In this round I calculated mean nearest-neighbour distances for 12 crystals of space group P-3m1 that contain copper using MACE with MACE-MPA-0, and I list the values here. Mean atomic masses follow from the formulas alone. They are not output of the calculations.

| crystal | mean atomic mass (u) | mean nearest-neighbour distance (Å) |
|---|---|---|
| Mg2CuO3 | 26.69 | 2.12 |
| Al3Cu | 36.12 | 2.66 |
| Ga3InCu4O8 | 44.14 | 1.92 |
| CaCu2S2 | 46.26 | 2.48 |
| BaCu2GeO4 | 50.13 | 1.93 |
| Fe8Ni3Cu | 57.20 | 2.53 |
| NiCu | 61.12 | 2.50 |
| Cu3Bi2PS6 | 69.33 | 2.57 |
| SrCu2Sb2 | 91.65 | 2.77 |
| CuPd3Sn4 | 107.21 | 2.72 |
| Cu5Au3Sb8 | 117.67 | 2.71 |
| CuAuSn2 | 124.48 | 2.71 |

I find the largest mean nearest-neighbour distance for SrCu2Sb2, at 2.77 Å, and the smallest mean nearest-neighbour distance for Ga3InCu4O8, at 1.92 Å. I see a general tendency for a higher mean atomic mass to go with a larger mean nearest-neighbour distance. The trend fails for BaCu2GeO4 and Al3Cu. BaCu2GeO4 leads in mean atomic mass, 50.13 u to 36.12 u, and yet its mean nearest-neighbour distance of 1.93 Å is smaller than the 2.66 Å of Al3Cu.